**Calculated interlayer binding energy and minimum direct gap for sheets that contain selenium**

This table records the interlayer binding energy and minimum direct gap obtained for 9 sheets that contain selenium. All values were calculated with PBE+D3(BJ) in GPAW.

```
crystal	form	binding energy of the two layers (J/m²)	minimum direct gap (eV)
MoSe2	turned 180°, Se over Se	0.36	1.552
WSeS	turned 180°, S over W	0.55	1.197
Sc2CdSe4	turned 180°, Se over Sc	0.31	1.178
InSe	parallel, Se over a hollow	0.30	1.151
SnSeS	turned 180°, S over Se	0.19	1.024
MoSeS	parallel, Se over S	0.35	0.990
Ga2TeSe	turned 180°, Te over Ga	0.30	0.958
BiAsTeSe2	parallel, Te over Bi	0.39	0.582
BiSbSe3	parallel, Se over Sb	0.34	0.505
```

The largest minimum direct gap was found for MoSe2, at 1.552 eV. The smallest minimum direct gap belonged to BiSbSe3, at 0.505 eV. No clear relation between minimum direct gap and interlayer binding energy was seen in this table. The minimum direct gap of WSeS (1.197 eV) was close to that of Sc2CdSe4 (1.178 eV). Their interlayer binding energy, however, was clearly different, at 0.55 J/m² and 0.31 J/m².